We report the maximum gap near the Fermi level and defect formation energy of 9 point defects in crystals that contain oxygen. The values were obtained from PBE calculations in VASP.

```json
[
  {"crystal": "ScInO3", "crystal structure": "P6_3/mmc", "defect": "Sc interstitial, cell of 31 atoms", "max. gap near the Fermi level (eV)": 1.05, "defect formation energy (eV)": 1.2},
  {"crystal": "ZnHgO2", "crystal structure": "P3m1", "defect": "O vacancy (4-fold site), cell of 35 atoms", "max. gap near the Fermi level (eV)": 0.45, "defect formation energy (eV)": 2.2},
  {"crystal": "LiNbO3", "crystal structure": "R3c", "defect": "Nb-on-Li antisite, cell of 40 atoms", "max. gap near the Fermi level (eV)": 2.46, "defect formation energy (eV)": 2.5},
  {"crystal": "InCuO2", "crystal structure": "R-3m", "defect": "O vacancy, cell of 27 atoms", "max. gap near the Fermi level (eV)": 1.13, "defect formation energy (eV)": 3.6},
  {"crystal": "ZrTi2Pb3O9", "crystal structure": "Pmm2", "defect": "Pb vacancy (site 2 of 2), cell of 29 atoms", "max. gap near the Fermi level (eV)": 1.69, "defect formation energy (eV)": 3.7},
  {"crystal": "Si3GeO8", "crystal structure": "Cmmm", "defect": "O vacancy (site 2 of 3), cell of 23 atoms", "max. gap near the Fermi level (eV)": 3.45, "defect formation energy (eV)": 4.5},
  {"crystal": "K2NaNb3O9", "crystal structure": "P3m1", "defect": "O vacancy (site 3 of 3), cell of 29 atoms", "max. gap near the Fermi level (eV)": 1.77, "defect formation energy (eV)": 4.9},
  {"crystal": "MgZnO2", "crystal structure": "P3m1", "defect": "Zn vacancy (site 1 of 2), cell of 31 atoms", "max. gap near the Fermi level (eV)": 1.73, "defect formation energy (eV)": 5.4},
  {"crystal": "SiGeO4", "crystal structure": "I-4", "defect": "Si vacancy, cell of 29 atoms", "max. gap near the Fermi level (eV)": 3.11, "defect formation energy (eV)": 11.9}
]
```

- There is a tendency for the defect formation energy to be higher where the maximum gap near the Fermi level is larger.
- The Nb-on-Li antisite in LiNbO3 and the Pb vacancy in ZrTi2Pb3O9 run against this tendency. The Nb-on-Li antisite in LiNbO3 has the larger maximum gap near the Fermi level of the two (2.46 eV against 1.69 eV), yet its defect formation energy is lower (2.5 eV against 3.7 eV).
- The O vacancy in Si3GeO8 and the Zn vacancy in MgZnO2 likewise run against the tendency. With 3.45 eV, the O vacancy in Si3GeO8 has a larger maximum gap near the Fermi level than the Zn vacancy in MgZnO2, which has 1.73 eV. Nevertheless, the defect formation energy of the O vacancy in Si3GeO8 is lower: 4.5 eV versus 5.4 eV.
- Across the table, the maximum gap near the Fermi level spans from 0.45 eV for the O vacancy in ZnHgO2 up to 3.45 eV for the O vacancy in Si3GeO8.

We consider neutral defects only. Their energies are computed for atoms exchanged with the pure elements.